## A table of mean nearest-neighbour distance and lattice parameter c for crystals of the NiAs type that contain sulfur

We calculated the mean nearest-neighbour distance and lattice parameter c of 10 crystals of the NiAs type that contain sulfur with PET-MAD-S 1.6, using UPET 0.3.1, and collected the results in the table. Mean atomic masses were taken from the formulas, not from the calculations.

\begin{tabular}{lrrr}
\hline
crystal & mean atomic mass (u) & mean nearest-neighbour distance (Å) & c (Å) \\
\hline
GaS & 51 & 2.62 & 6.434 \\
CdS & 72 & 2.74 & 6.482 \\
PdS & 69 & 2.54 & 5.790 \\
SnS & 75 & 2.93 & 7.112 \\
TiS & 40 & 2.48 & 6.402 \\
LuS & 104 & 2.72 & 6.814 \\
GeS & 52 & 2.72 & 6.593 \\
ZnS & 49 & 2.54 & 5.916 \\
NbS & 62 & 2.53 & 6.682 \\
NiS & 45 & 2.36 & 5.289 \\
\hline
\end{tabular}

Start with the extremes: the mean nearest-neighbour distance is largest for SnS, at 2.93 Å, and smallest for NiS, at 2.36 Å. As a rule, the higher the mean atomic mass, the larger the mean nearest-neighbour distance, though not without exceptions. An exception is PdS: its mean atomic mass is higher than that of GeS (69 u against 52 u), yet its mean nearest-neighbour distance is smaller (2.54 Å against 2.72 Å).